**Computed ionisation energy, electron affinity and band gap in films that contain oxygen**

Here you find 10 films that contain oxygen with their ionisation energy, electron affinity and band gap, all calculated with LDA using CP2K 2026.2. All calculations start from structures relaxed with another method, r2SCAN.

| crystal | crystal structure | film | ionisation energy (eV) | electron affinity (eV) | band gap (eV) |
|---|---|---|---|---|---|
| In2O3(010) | Pbcn | 5.5 Å | 6.7 | 6.051 | 0.62 |
| AlInO3(11-20) | R3m | 6.5 Å | 6.8 | 5.236 | 1.55 |
| TiO2(001) | C2/m | 18.8 Å | 7.2 | 4.829 | 2.42 |
| Ti2N2O(010) | Cc | 5.1 Å | 6.3 | 4.668 | 1.61 |
| CdHClO(11-20) | P6_3mc | 3.7 Å | 7.8 | 4.434 | 3.35 |
| ScGaO3(001) | Pnma | 5.0 Å | 6.9 | 4.051 | 2.85 |
| MgZnO2(010) | Cm | 4.9 Å | 5.8 | 3.850 | 2.00 |
| ScInO3(0001) | R-3 | 19.1 Å | 6.6 | 3.705 | 2.86 |
| CaTiO3(001) | Pnma | 5.3 Å | 6.3 | 3.389 | 2.89 |
| La2SO2(10-11) | P-3m1 | 12.4 Å | 5.0 | 2.319 | 2.70 |

The largest electron affinity in the table belongs to In2O3(010) (6.051 eV), the smallest to La2SO2(10-11) (2.319 eV). I see a tendency for electron affinity and band gap to move in opposite directions, with some exceptions. There are exceptions, such as CdHClO(11-20) and La2SO2(10-11): CdHClO(11-20) has the larger electron affinity (4.434 eV against 2.319 eV), yet its band gap is larger (3.35 eV against 2.70 eV).